This table collects the calculated band gap and minimum optical phonon frequency of 11 crystals of space group I-4m2 that contain sulfur. VASP 6.6.1 serves for all calculations, which use PBEsol.

```
crystal	band gap (eV)	min. optical phonon at Γ (cm⁻¹)
Zn3TeS2	1.1	57.27
In2CuAsS2	0.0	44.77
Mg2HgSe2S	1.0	32.72
CaLiAgS2	0.7	-93.74
LaAlS3	0.4	26.91
Cd2PbS3	1.2	19.69
ZrHfS4	0.2	30.71
KMnAgS2	0.7	67.12
Cd3TeS2	0.5	37.83
CdSn4S5	0.0	-83.36
Mg4CdSe3S2	2.0	41.40
```

In this set, the minimum optical phonon frequency does not follow the band gap in any evident way. We list imaginary phonon frequencies as negative numbers. Any negative entry therefore indicates that the structure is unstable in the form given.